Maximum gap near the Fermi level and maximum atomic spin moment for a set of point defects in crystals that contain oxygen

The table lists the maximum gap near the Fermi level and maximum atomic spin moment of 11 point defects in crystals that contain oxygen, calculated with HSE06@PBE in GPAW. The structures used in these calculations had previously been relaxed with r2SCAN.

```
crystal      crystal structure                            defect  max. gap near the Fermi level (eV)  max. spin moment of an atom (μB)
Mg2ZnCdS2O2                 Pm                           12.5% N                                1.41                              0.24
Mg2ZnO3                  P-3m1        Ag-doped, cell of 24 atoms                                1.63                              0.44
ZrO2                  P4_2/nmc                           6.25% P                                1.93                              0.22
MgSiO3                    C2/c        Au-doped, cell of 40 atoms                                2.14                              0.54
Ta2O5                     C2/c                              5% N                                2.20                              0.25
GeO2                  P4_2/mnm         N-doped, cell of 24 atoms                                2.86                              0.30
Na2SO4                    Fddd        Pt-doped, cell of 28 atoms                                2.88                              0.75
Al2Ga2SiO8                  Cm                           6.25% N                                3.09                              0.28
Li3ClO                   Pm-3m      Cl vacancy, cell of 39 atoms                                3.20                              0.01
SiO2                    P3_221                          11.1% Sb                                3.42                              0.20
B2O3                    P3_121  F interstitial, cell of 46 atoms                                5.58                              0.33
```

Among the listed crystals, the maximum atomic spin moment is largest for Pt-doped Na2SO4 (0.75 μB) and smallest for the Cl vacancy in Li3ClO (0.01 μB). The maximum gap near the Fermi level and the maximum atomic spin moment show no systematic relation here.